This table gives calculated values of the surface energy and mean nearest-neighbour distance for 19 films that contain sulfur, with every calculation done in UPET at the PET-OMat-S level.

```
crystal          crystal structure    film  surface energy (J/m²)  mean nearest-neighbour distance (Å)
Nb2S5(100)                      C2  15.6 Å                   0.11                                2.292
Sn2Pb3S5(010)                 C2/m   4.2 Å                   0.13                                2.669
Cd5Te4S(11-20)                 R3m   9.2 Å                   0.17                                2.730
Pb5SeS4(11-20)                R-3m   4.2 Å                   0.18                                2.743
Cd2SeS(11-20)                 P3m1   4.3 Å                   0.22                                2.521
SnSeS(110)                  I4_1md   7.9 Å                   0.25                                2.588
SrS3(100)                     Aea2  16.9 Å                   0.25                                2.311
Zn3SeS2(11-20)                P3m1   3.9 Å                   0.27                                2.296
MgHg2S3(11-20)                P3m1   8.2 Å                   0.27                                2.467
ZnBeS2(11-20)                  R3m   3.6 Å                   0.29                                2.082
CuSbS2(100)                   Pnma   9.2 Å                   0.33                                2.354
Zn4SeS3(11-20)                P3m1   7.7 Å                   0.33                                2.313
SrS(001)                 rock salt   9.0 Å                   0.38                                2.997
SnS(110)                      Pnma   5.7 Å                   0.39                                2.510
MgZn4S5(100)                  Imm2   7.6 Å                   0.43                                2.311
Pb5Se2S3(11-20)               R-3m   6.3 Å                   0.50                                2.776
BaS(110)                 rock salt   9.1 Å                   0.61                                3.048
TiCdCu2S4(100)               I-42m  10.9 Å                   0.66                                2.275
OsSbS(001)                  P2_1/c   5.8 Å                   1.12                                2.383
```

Comparing the mean nearest-neighbour distance with the surface energy, no clear relation between the two can be seen for these crystals.